## Calculated substitution energy and gap between filled and empty levels for sulfur-doped crystals

The table below lists the substitution energy and gap between filled and empty levels of 15 sulfur-doped crystals, all calculated with rev-vdW-DF2 in VASP.

```
crystal     crystal structure                     defect  substitution energy (eV)  gap between filled and empty levels (eV)
AlBN2                      Cm  S-doped, cell of 32 atoms                      4.72                                       0.0
InBr                     Cmcm  S-doped, cell of 24 atoms                      1.36                                       0.0
MoSe2                     R3m  S-doped, cell of 36 atoms                     −0.52                                       0.8
Sb4Te5Se                  R3m  S-doped, cell of 40 atoms                     −0.03                                       0.2
W3MoSe8                 P-6m2  S-doped, cell of 36 atoms                     −0.61                                       0.9
MoTe2                P6_3/mmc  S-doped, cell of 24 atoms                     −0.99                                       0.7
AlSe                    P-6m2  S-doped, cell of 32 atoms                     −0.50                                       1.2
ZrHf3Se8                 P2/m  S-doped, cell of 24 atoms                     −0.56                                       0.3
BiSbTeSe2                  Cm  S-doped, cell of 30 atoms                     −0.06                                       0.3
Mo4Te5Se3                  Pm  S-doped, cell of 24 atoms                     −0.40                                       0.5
Ge2SnTe2Se               P3m1  S-doped, cell of 24 atoms                     −0.07                                       0.3
Mo2Te3Se                 P3m1  S-doped, cell of 24 atoms                     −0.38                                       0.5
WMo3Te6Se2               P3m1  S-doped, cell of 36 atoms                     −0.45                                       0.1
InI                      Cmcm  S-doped, cell of 24 atoms                      1.18                                       0.0
H6C6Br3N               P2_1/m  S-doped, cell of 32 atoms                      1.29                                       0.4
```

Crystals with a larger gap between filled and empty levels mostly have a lower substitution energy. This does not hold for S-doped H6C6Br3N and S-doped WMo3Te6Se2, though: the gap between filled and empty levels of S-doped H6C6Br3N is larger (0.4 eV compared with 0.1 eV), yet its substitution energy is higher than that of S-doped WMo3Te6Se2 (1.29 eV compared with −0.45 eV). The highest substitution energy we found belongs to S-doped AlBN2, at 4.72 eV. The lowest belongs to S-doped MoTe2, at −0.99 eV. The defect energies are for neutral defects, where atoms are exchanged with the pure elements.